# Results: maximum atomic spin moment, defect formation energy and outward shift of the neighbours for carbon vacancies

I used the unnamed code with r2SCAN to calculate the maximum atomic spin moment, defect formation energy and outward shift of the neighbours of the 7 carbon vacancies in this table.

| crystal | crystal structure | defect | max. spin moment of an atom (μB) | defect formation energy (eV) | mean outward shift of neighbours (Å) |
|---|---|---|---|---|---|
| CaCN2 | R-3m | C vacancy, cell of 51 atoms | 0.36 | 3.5 | −0.59 |
| Y2CN2O2 | P6_3/mmc | C vacancy, cell of 41 atoms | 0.41 | 3.7 | −0.59 |
| Na2PtC2 | P-3m1 | C vacancy, cell of 29 atoms | 0.67 | 4.1 | −0.28 |
| SiC | wurtzite | C vacancy, −0.75% biaxial strain in the (0001) plane, cell of 47 atoms | 0.11 | 4.8 | −0.03 |
| Si4SnC5 | I-4m2 | C vacancy (site 1 of 3), cell of 49 atoms | 0.07 | 4.9 | 0.00 |
| MnCO3 | R-3c | C vacancy, cell of 39 atoms | 4.27 | 5.1 | 0.41 |
| C | P6_3/mmc | C vacancy, cell of 71 atoms | 0.33 | 6.4 | 0.12 |

Set side by side, the defect formation energies and maximum atomic spin moments of these crystals show no clear pattern. The maximum atomic spin moment ranges from 0.07 μB for the C vacancy in Si4SnC5 to 4.27 μB for the C vacancy in MnCO3. Defect energies are for neutral defects, with atoms exchanged with the pure elements.